Calculated densities of states near the Fermi level of crystals that contain lead

We report calculated densities of states near the Fermi level for 9 crystals that contain lead. Calculations used WC in Quantum ESPRESSO 7.5. Crystal structures were relaxed beforehand with PBEsol. The mean atomic masses listed are formula-based values, not calculation results.

\begin{tabular}{lrrr}
\hline
crystal & structure & mean atomic mass (u) & DOS within 0.2 eV of the Fermi level (states/eV per atom) \\
\hline
HfTaPb2O6 & P4/mmm & 87.0 & 0.361 \\
MoPbSO2 & P4/mmm & 73.4 & 0.544 \\
CoPbSeO & Cmcm & 90.3 & 0.528 \\
SnPb & Pmma & 163.0 & 0.180 \\
HfNbPb2O6 & P4/mmm & 78.2 & 0.367 \\
YAlPb & Cmcm & 107.7 & 0.407 \\
GePbAs2 & Fdd2 & 107.4 & 0.373 \\
Si2SnPbC2 & P3m1 & 67.7 & 0.310 \\
HfNbSnPbO6 & F-43m & 69.3 & 0.412 \\
\hline
\end{tabular}

No correlation between density of states near the Fermi level and mean atomic mass can be identified from these values. Despite similar density of states near the Fermi level (0.407 states/eV per atom for YAlPb, 0.412 states/eV per atom for HfNbSnPbO6), the mean atomic mass differs markedly: 107.7 u against 69.3 u.